The density of states near the Fermi level, longitudinal speed of sound, Poisson's ratio and formation energy of crystals of three elements

The table lists the density of states near the Fermi level, longitudinal speed of sound, Poisson's ratio and formation energy of 17 crystals of three elements. The values were calculated with PBEsol in VASP.

| crystal | DOS within 0.2 eV of the Fermi level (states/eV per atom) | longitudinal speed of sound (km/s) | Poisson's ratio | formation energy (eV/atom) |
|---|---|---|---|---|
| MnNiSb (half-Heusler) | 0.2 | 5.0 | 0.31 | -0.1767 |
| CdCoAs (P4/nmm) | 0.5 | 4.3 | 0.35 | -0.0883 |
| TiTaGe2 (Amm2) | 0.5 | 4.8 | 0.36 | -0.3613 |
| ZrZn2In (P4/mmm) | 0.3 | 4.9 | 0.24 | -0.3341 |
| TaBeSi (P6_3/mmc) | 0.3 | 6.1 | 0.23 | -0.3181 |
| MgNiP (half-Heusler) | 0.5 | 6.2 | 0.34 | -0.4723 |
| HfTaGe2 (P4/mmm) | 0.5 | 4.5 | 0.31 | -0.2904 |
| CdPtPb (half-Heusler) | 0.4 | 3.1 | 0.39 | -0.2001 |
| AlCuIr (half-Heusler) | 0.4 | 4.2 | 0.48 | 0.0502 |
| Al2NiCu (P-6m2) | 0.4 | 6.3 | 0.28 | -0.3144 |
| La2ZnSi (Amm2) | 0.8 | 3.5 | 0.38 | -0.5234 |
| SrFeO3 (cubic perovskite) | 0.2 | 7.3 | 0.25 | -2.1130 |
| TiTaW2 (F-43m) | 1.1 | 4.7 | 0.35 | -0.0452 |
| Hf2NiRu (P4/mmm) | 0.7 | 4.5 | 0.33 | -0.5875 |
| YTiGa (P4/nmm) | 1.2 | 4.9 | 0.30 | -0.4398 |
| ZrTaAl2 (P4/mmm) | 0.6 | 5.4 | 0.29 | -0.3168 |
| Ba2NbO4 (I4/mmm) | 0.4 | 5.5 | 0.31 | -2.9134 |

Among these crystals, the Poisson's ratio is highest for AlCuIr and lowest for TaBeSi. The values are 0.48 and 0.23. The table shows a tendency. The higher the Poisson's ratio, the lower the longitudinal speed of sound, in most cases. MgNiP goes against this tendency when set beside ZrZn2In. Its Poisson's ratio is higher (0.34 against 0.24). Its longitudinal speed of sound is higher (6.2 km/s against 4.9 km/s).